Crystals of space group Immm that contain sulfur: lattice parameter a and density

Calculations with AM05, run in SIESTA 5.4.2, provide the lattice parameter a and density of the 7 crystals of space group Immm that contain sulfur in the table below.

\begin{tabular}{lrr}
\hline
crystal & a (Å) & density (g/cm³) \\
\hline
SnPb2Se2S & 4.2692 & 7.2 \\
GePb2Se2S & 4.1586 & 7.1 \\
CdPb2Se2S & 4.1410 & 7.6 \\
MgPb2Se2S & 4.0949 & 6.7 \\
MgPb2S3 & 3.9896 & 6.3 \\
MgSn2S3 & 3.9401 & 4.4 \\
MgCd2S3 & 3.7913 & 5.0 \\
\hline
\end{tabular}

In most cases, a crystal with a higher density also shows a larger lattice parameter a. Compare CdPb2Se2S with SnPb2Se2S: the density is 7.6 g/cm³ for CdPb2Se2S and 7.2 g/cm³ for SnPb2Se2S, while the lattice parameter a is 4.1410 Å and 4.2692 Å. So the crystal with the higher density here has the smaller lattice parameter a. Of all entries, CdPb2Se2S has the highest density, at 7.6 g/cm³, and MgSn2S3 the lowest density, at 4.4 g/cm³.